This table contains the net spin moment per atom and density of states near the Fermi level of 10 crystals that contain antimony. All values were obtained from calculations with PBEsol in VASP. The crystal structures used in these calculations had previously been relaxed with PBE.

| crystal | structure | net moment per atom (μB) | DOS within 0.2 eV of the Fermi level (states/eV per atom) |
|---|---|---|---|
| MnNiSb | half-Heusler | 1.3 | 0.25 |
| Mn2CoCuSb2 | R3m | 1.3 | 0.28 |
| Mn2CoAuSb2 | R3m | 1.3 | 0.33 |
| Mn2CoPdSb2 | R3m | 1.2 | 0.47 |
| CrAlCuSb | P2_1 | 0.4 | 0.56 |
| BaMnSb2 | I4/mmm | 1.1 | 0.81 |
| FeSb2 | Pnnm | 0.3 | 0.87 |
| GaFe2Sb | P2_1 | 0.6 | 0.95 |
| Co6PbSb | P4/mmm | 0.7 | 1.65 |
| CeTi2Ge2Sb | P4mm | 0.2 | 1.94 |

The density of states near the Fermi level and the net spin moment per atom tend to move in opposite directions: crystals with a higher density of states near the Fermi level mostly show a smaller net spin moment per atom. Co6PbSb departs from this tendency: its density of states near the Fermi level is higher than that of CrAlCuSb (1.65 states/eV per atom against 0.56 states/eV per atom), yet its net spin moment per atom is larger (0.7 μB against 0.4 μB). Among the 5 crystals that contain manganese, the net spin moment per atom averages 1.2 μB, whereas the remaining crystals average 0.4 μB.